For each of 15 crystals of space group P4/mmm that contain selenium, the file records the transverse speed of sound, longitudinal speed of sound, Poisson's ratio and lattice parameter a as calculated with SevenNet-l3i5 using SevenNet 0.13.0.

| crystal | transverse speed of sound (km/s) | longitudinal speed of sound (km/s) | Poisson's ratio | a (Å) |
|---|---|---|---|---|
| GeSnSe2 | 2.2 | 4.0 | 0.274 | 4.1630 |
| NbSeF2 | 3.1 | 6.1 | 0.320 | 4.1844 |
| Mg2ZnCdSe4 | 2.4 | 4.5 | 0.300 | 5.5554 |
| CaCuSe2 | 1.7 | 3.8 | 0.372 | 4.8669 |
| Pb2SeS | 1.7 | 3.2 | 0.299 | 4.3239 |
| Mg2TeSe | 2.6 | 4.6 | 0.266 | 4.0729 |
| CdPbSeS | 1.9 | 3.6 | 0.299 | 4.2003 |
| Mg3ZnSe4 | 2.7 | 4.9 | 0.286 | 3.8763 |
| GaInSe2 | 1.9 | 3.5 | 0.308 | 4.0909 |
| TiPbSeO2 | 2.6 | 4.8 | 0.285 | 4.0015 |
| NbSe2F | 2.3 | 5.0 | 0.362 | 5.0148 |
| NaAgSe | 1.4 | 3.2 | 0.380 | 4.7203 |
| MnCrSe2 | 2.1 | 3.6 | 0.249 | 3.7810 |
| MgPbSeS | 2.3 | 4.1 | 0.281 | 4.1314 |
| GePbSeS | 2.2 | 3.9 | 0.271 | 4.1673 |

- Of the crystals listed, MnCrSe2 has the smallest lattice parameter a (3.7810 Å) and Mg2ZnCdSe4 the largest (5.5554 Å).
- Sorting the table by lattice parameter a shows that the Poisson's ratio is mostly higher where the lattice parameter a is larger, though not in every case.
- One counter-example is GePbSeS, whose lattice parameter a of 4.1673 Å is larger than the 3.8763 Å of Mg3ZnSe4. Even so, its Poisson's ratio is lower, at 0.271 compared with 0.286.